For 10 crystals that contain silicon, the bulk modulus, volume per atom and formation energy were calculated with MACE-MPA-0 in MACE 0.3.16 and are given in the table.

```
crystal        structure  bulk modulus (GPa)  volume per atom (Å³)  formation energy (eV/atom)
SiSn3               Fmm2               40.89                33.102                       0.177
TiTa2SiC4           P3m1              173.10                12.957                      -0.086
CaLi2Si            Pm-3m               32.11                20.216                      -0.094
Cr6SiAs             Pm-3              223.35                11.517                      -0.211
V6PdSi              Pm-3              171.02                13.206                      -0.302
CrSi2             I4/mmm              208.16                11.845                      -0.322
SiSnSe4             Fmm2               14.74                33.867                      -0.324
V3Mn3Si2              Pm              193.40                11.895                      -0.436
Si2AsP3O14            P1              147.50                10.148                      -2.198
Hf4Ti2SiGeO16       Pmmm              208.34                11.200                      -3.142
```

- The highest bulk modulus in the table is found for Cr6SiAs (223.35 GPa), the lowest for SiSnSe4 (14.74 GPa).
- Where the bulk modulus is higher, the volume per atom is usually smaller.
- An exception is CrSi2: its bulk modulus is higher than that of Si2AsP3O14 (208.16 GPa against 147.50 GPa), yet its volume per atom is larger (11.845 Å³ against 10.148 Å³).